Using PBE in Quantum ESPRESSO, we calculated the density and mean nearest-neighbour distance of 7 crystals with the Heusler structure, and the results are listed below. Unlike the other columns, the mean atomic mass comes straight from the formula rather than from the calculations.

| crystal | mean atomic mass (u) | density (g/cm³) | mean nearest-neighbour distance (Å) |
|---|---|---|---|
| AlRu2W | 103.24 | 11.931 | 2.65 |
| TaNbMo2 | 116.44 | 11.514 | 2.79 |
| Cr2CoPb | 92.53 | 9.511 | 2.76 |
| La2ZnHg | 135.95 | 7.909 | 3.33 |
| Mn2FeSi | 48.45 | 7.308 | 2.43 |
| LiAlAg2 | 62.42 | 6.503 | 2.75 |
| TiAlCo2 | 48.18 | 6.463 | 2.52 |

The largest mean nearest-neighbour distance in the table belongs to La2ZnHg (3.33 Å). The smallest mean nearest-neighbour distance belongs to Mn2FeSi (2.43 Å). There is a general tendency for the mean nearest-neighbour distance to be larger in crystals whose mean atomic mass is higher. Counterexample: AlRu2W, mean atomic mass 103.24 u, mean nearest-neighbour distance 2.65 Å, against Cr2CoPb, mean atomic mass 92.53 u, mean nearest-neighbour distance 2.76 Å. The mean atomic mass is higher for AlRu2W, the mean nearest-neighbour distance smaller.